**Results for films that contain carbon: minimum direct gap and ionisation energy**

For 11 films that contain carbon, the minimum direct gap and ionisation energy were calculated with PBE0@PBE using GPAW, and the results are gathered in the following table. Structural relaxation had been performed earlier with PBE, and the resulting crystal structures were used as they were.

<table>
<tr><th>crystal</th><th>crystal structure</th><th>film</th><th>minimum direct gap (eV)</th><th>ionisation energy (eV)</th></tr>
<tr><td>TaGaC2(11-20)</td><td>R3m</td><td>6.9 Å</td><td>2.138</td><td>5.0</td></tr>
<tr><td>ZrCdSeC(11-20)</td><td>P3m1</td><td>8.0 Å</td><td>2.479</td><td>5.3</td></tr>
<tr><td>Al2CS(11-20)</td><td>R3m</td><td>8.6 Å</td><td>2.315</td><td>5.5</td></tr>
<tr><td>SiSnC2(11-20)</td><td>P3m1</td><td>6.7 Å</td><td>2.204</td><td>5.9</td></tr>
<tr><td>SiC3(11-20)</td><td>R3m</td><td>5.7 Å</td><td>1.917</td><td>5.9</td></tr>
<tr><td>SiC(10-10)</td><td>P6_3mc</td><td>10.7 Å, H-capped</td><td>4.218</td><td>6.0</td></tr>
<tr><td>Li2CN2(100)</td><td>I4/mmm</td><td>3.7 Å</td><td>5.298</td><td>6.2</td></tr>
<tr><td>SrCO3(110)</td><td>Pnma</td><td>5.6 Å</td><td>6.005</td><td>7.7</td></tr>
<tr><td>Si2CN4(100)</td><td>Aea2</td><td>11.1 Å</td><td>5.897</td><td>7.8</td></tr>
<tr><td>Li2CO3(001)</td><td>C2/c</td><td>8.7 Å</td><td>7.582</td><td>7.9</td></tr>
<tr><td>SiCO4(010)</td><td>Cc</td><td>3.9 Å</td><td>8.808</td><td>10.0</td></tr>
</table>

As a rough tendency, rather than a strict rule, the ionisation energy is higher for those crystals whose minimum direct gap is larger. An exception can be seen in ZrCdSeC(11-20) compared with SiC3(11-20), since ZrCdSeC(11-20) has a larger minimum direct gap (2.479 eV as opposed to 1.917 eV) but a lower ionisation energy (5.3 eV as opposed to 5.9 eV). Within this set, SiCO4(010) has the highest ionisation energy, at 10.0 eV, whereas TaGaC2(11-20) has the lowest ionisation energy, at 5.0 eV.